Crystals of space group C222_1: band gap and volume per atom

Using PBEsol in GPAW, I worked out the band gap and volume per atom for 7 crystals of space group C222_1, and these calculated values make up the table below. The mean atomic mass in the table is not a calculated result, as it follows directly from the chemical formula.

| crystal | band gap (eV) | mean atomic mass (u) | volume per atom (Å³) |
|---|---|---|---|
| GeO2 | 3.247 | 35 | 16.35 |
| Al3AsP2 | 1.372 | 36 | 21.30 |
| K4ZnP2 | 1.169 | 41 | 30.52 |
| SnO2 | 2.211 | 50 | 22.41 |
| K4ZnAs2 | 0.871 | 53 | 32.61 |
| K4ZnSb2 | 1.018 | 66 | 37.69 |
| K4ZnBi2 | 0.490 | 91 | 39.64 |

Looking at the volume per atom, the two ends of the range are K4ZnBi2 at 39.64 Å³ and GeO2 at 16.35 Å³. The data suggest that the volume per atom tends to increase with the mean atomic mass, even if not every crystal follows this.

SnO2 and K4ZnP2 are a case where the tendency fails, since SnO2 has the higher mean atomic mass (50 u compared with 41 u) but a volume per atom that is smaller (22.41 Å³ compared with 30.52 Å³). Taking the 4 crystals that contain potassium on their own gives a mean volume per atom of 35.12 Å³, while the rest of the table averages 20.02 Å³.